## Calculated values of distance to the site's neighbours, change in volume per atom and density of states near the Fermi level: point defects in crystals that contain tin

The table lists the distance to the site's neighbours, change in volume per atom and density of states near the Fermi level of 11 point defects in crystals that contain tin, calculated with PBE in VASP 6.6.1.

```
crystal     crystal structure                      defect  mean distance to neighbours (Å)  change in volume (%)  DOS within 0.4 eV of the Fermi level (states/eV per atom)
Rb4Au7Sn2                R-3m  Ba-doped, cell of 26 atoms                             3.91                −0.538                                                        0.3
Hf2SnC               P6_3/mmc                      25% Pb                             3.25                 0.952                                                        0.4
Cu3Sn                P6_3/mmc  In-doped, cell of 24 atoms                             2.78                −0.086                                                        0.3
Cu5AgSn2                 Pmm2                      25% Ga                             2.77                −2.874                                                        0.3
Si3GeSn4                   Pm                    12.5% Sb                             2.75                 1.049                                                        0.2
ZnPtSn2                 P-3m1  Pd-doped, cell of 36 atoms                             2.74                −0.082                                                        0.4
SiGe2Sn3                 P3m1                       25% P                             2.63                −0.030                                                        0.2
GeSn2C                    R3m                       25% P                             2.60                −0.558                                                        0.2
SiSn                    I-4m2                     16.7% B                             2.14                −7.077                                                        0.2
Si4Ge2SnC3               P3m1                      25% Ga                             2.08                 3.114                                                        0.1
Si2GeSnC2                P3m1                     12.5% N                             1.81                −0.160                                                        0.2
```

The change in volume per atom ranges from −7.077 % for SiSn with 16.7% B to 3.114 % for Si4Ge2SnC3 with 25% Ga. The density of states near the Fermi level shows no obvious dependence on the change in volume per atom across the table. Splitting the table, the 5 crystals that contain germanium give a mean change in volume per atom of 0.683 %, while the others give −1.617 %.